For 11 crystals that contain indium, the volume per atom, density of states near the Fermi level and density were computed at the PBEsol level in VASP 6.6.1 and are listed here.

```
crystal    structure  volume per atom (Å³)  DOS within 0.2 eV of the Fermi level (states/eV per atom)  density (g/cm³)
InHgO2      P6_3/mmc                15.832                                                       0.39             9.11
SrIn2       P6_3/mmc                28.690                                                       0.15             6.12
InBiTeO       P4/nmm                23.535                                                       0.41             8.24
In4AsN3         Pmm2                18.025                                                       0.11             6.64
In5Sn             C2                25.807                                                       0.47             7.43
Li2InAu        F-43m                16.640                                                       0.30             8.12
In2Ni3Au        I4mm                15.598                                                       0.66            10.69
ZrHfIn6         I4mm                21.607                                                       0.28             9.21
InAgAu           R3m                18.716                                                       0.32            12.41
AlIn2SbN2       P3m1                17.905                                                       0.25             6.28
InB2Sb3         Imm2                22.352                                                       0.13             6.21
```

At the top of the range for density was InAgAu with 12.41 g/cm³. At the bottom was SrIn2 with 6.12 g/cm³. As a tendency, a higher density went with a higher density of states near the Fermi level in this table. An exception to this was found in ZrHfIn6 compared with In5Sn: 9.21 g/cm³ against 7.43 g/cm³ for the density, which is higher for ZrHfIn6, but 0.28 states/eV per atom against 0.47 states/eV per atom for the density of states near the Fermi level, which is lower for ZrHfIn6.